**Crystals of space group R-3m that contain tellurium: minimum direct gap, lattice parameter a and density**

This table gives calculated minimum direct gap, lattice parameter a and density for 7 crystals of space group R-3m that contain tellurium. The method is r2SCAN, and the calculations were done in GPAW. No calculation lies behind the mean atomic mass. It follows directly from the formula.

```
crystal  minimum direct gap (eV)  a (Å)  density (g/cm³)  mean atomic mass (u)
Rb4TeS                      2.26  5.775            3.059                    84
Ba2TeS                      2.27  4.761            4.689                   109
Ge2TeS                      0.25  4.022            5.551                    76
GeSnTe2                     0.25  4.349            6.338                   112
TlBiTe2                     0.59  4.549            7.835                   167
Pb2TeS                      0.85  4.416            7.847                   144
Pb2TeSe                     0.83  4.488            8.077                   155
```

Among these crystals, Rb4TeS has the largest lattice parameter a (5.775 Å) and Ge2TeS the smallest lattice parameter a (4.022 Å). Where the lattice parameter a is larger, the minimum direct gap is mostly larger too. Not every crystal fits. TlBiTe2 has the larger lattice parameter a (4.549 Å, against 4.416 Å for Pb2TeS) but the smaller minimum direct gap (0.59 eV, against 0.85 eV).